## Formation energy and mean nearest-neighbour distance of crystals that contain zirconium

Each row of the table is one of 13 crystals that contain zirconium, and the columns give the formation energy and mean nearest-neighbour distance. These values were obtained by calculation with PBEsol in the unnamed plane-wave code.

```
crystal           formation energy (eV/atom)  mean nearest-neighbour distance (Å)
ZrHfPb4 (P-1)                        -0.0303                               3.0693
CaZrAsBr (Pmmm)                      -0.9612                               2.7276
ZrRuSi2Ge2 (C2)                      -0.3686                               2.6300
ZrNbW2Si4 (Pm)                       -0.4172                               2.5419
ZrS2 (I4_1/amd)                      -1.4941                               2.5270
Zr4CN3 (Pm-3m)                       -1.7127                               2.2907
ZrTa2C3 (P2/m)                       -0.7884                               2.2368
ZrTa3C4 (R-3m)                       -0.7714                               2.2334
ZrTa2C3 (P2_1/m)                     -0.8041                               2.2328
Zr4TiO10 (Immm)                      -3.3369                               2.1415
ZrTi3N4 (Pmmm)                       -1.8755                               2.1154
ZrTiPb2O6 (R3m)                      -2.4484                               2.0536
ZrHfSi2O8 (I-4)                      -3.1808                               1.7369
```

As a rough rule, crystals with a higher formation energy also tend to have a larger mean nearest-neighbour distance. ZrTa3C4 and CaZrAsBr run against this tendency. ZrTa3C4 has the higher formation energy of the two (-0.7714 eV/atom and -0.9612 eV/atom), while its mean nearest-neighbour distance is smaller (2.2334 Å and 2.7276 Å).

If we take only the crystals that contain oxygen, there are 3 of them, and their mean formation energy is -2.9887 eV/atom. The remaining ones come to -0.9224 eV/atom. The highest formation energy belongs to ZrHfPb4 (-0.0303 eV/atom), the lowest to Zr4TiO10 (-3.3369 eV/atom).